# The density of states near the Fermi level and work function of films with (110) faces

Using Quantum ESPRESSO with PBE, the density of states near the Fermi level and work function were calculated for 6 films with (110) faces, and the results are gathered in the table. The crystal structures had been relaxed beforehand with PBEsol.

```
crystal           crystal structure                     film  DOS within 0.2 eV of the Fermi level (states/eV per atom)  work function (eV)
TaNb3(110)                        –  12 Å, Nb at the surface                                                      1.323                 4.6
TaC(110)                          –   9 Å, Ta at the surface                                                      0.365                 4.0
WSi2(110)                    I4/mmm                    6.8 Å                                                      0.697                 4.3
ScS(110)                          –  11 Å, Sc at the surface                                                      0.475                 3.0
Co2C(110)                      Pnnm                   12.2 Å                                                      1.164                 4.4
Ti6HgSn3Pb2(110)                  –   7 Å, Pb at the surface                                                      0.913                 4.0
```

The work function and the density of states near the Fermi level tend to rise together, with a larger work function generally accompanied by a higher density of states near the Fermi level. Not every crystal follows this pattern. Compare TaC(110) and ScS(110), whose work function values are 4.0 eV and 3.0 eV, respectively. Although the work function of TaC(110) is larger, its density of states near the Fermi level (0.365 states/eV per atom) is lower than that of ScS(110) (0.475 states/eV per atom).